# Calculated density, mean nearest-neighbour distance and onset of strong absorption of crystals that contain copper

Calculations with r2SCAN in VASP 6.6.1 gave the density, mean nearest-neighbour distance and onset of strong absorption of 11 crystals that contain copper. The table shows the results.

| crystal | density (g/cm³) | mean nearest-neighbour distance (Å) | onset of absorption above 10 per μm (eV) |
|---|---|---|---|
| Ca2Cu2AsP (P-6m2) | 4.5 | 2.5960 | 1.882 |
| CuSiAsS (R3m) | 4.3 | 2.2169 | 1.965 |
| AlCuO2 (P6_3/mmc) | 5.1 | 1.8755 | 2.929 |
| AlCuS2 (P1) | 3.5 | 2.2349 | 2.986 |
| GaCuSe2 (I-42d) | 5.5 | 2.4149 | 1.849 |
| ZnCu2GeSe4 (I-42m) | 5.5 | 2.4061 | 1.246 |
| Sc2CuAgS4 (I-4) | 3.6 | 2.3847 | 2.267 |
| CuAsN2 (I-42d) | 6.2 | 1.8828 | 2.046 |
| Cu2SiSe3 (Cc) | 5.2 | 2.3215 | 1.532 |
| CuCNO (P6_3mc) | 3.6 | 1.3499 | 3.398 |
| CuSiPS (R3m) | 3.6 | 2.1585 | 2.158 |

The density and the onset of strong absorption tend to move in opposite directions. A higher density usually goes with a lower onset of strong absorption. CuAsN2 and Cu2SiSe3 break the pattern. The density is 6.2 g/cm³ for CuAsN2 and 5.2 g/cm³ for Cu2SiSe3. The onset of strong absorption is 2.046 eV for CuAsN2 and 1.532 eV for Cu2SiSe3, so that of CuAsN2 is higher. Of all crystals here, CuCNO has the highest onset of strong absorption, with 3.398 eV. At the other end is ZnCu2GeSe4, with 1.246 eV.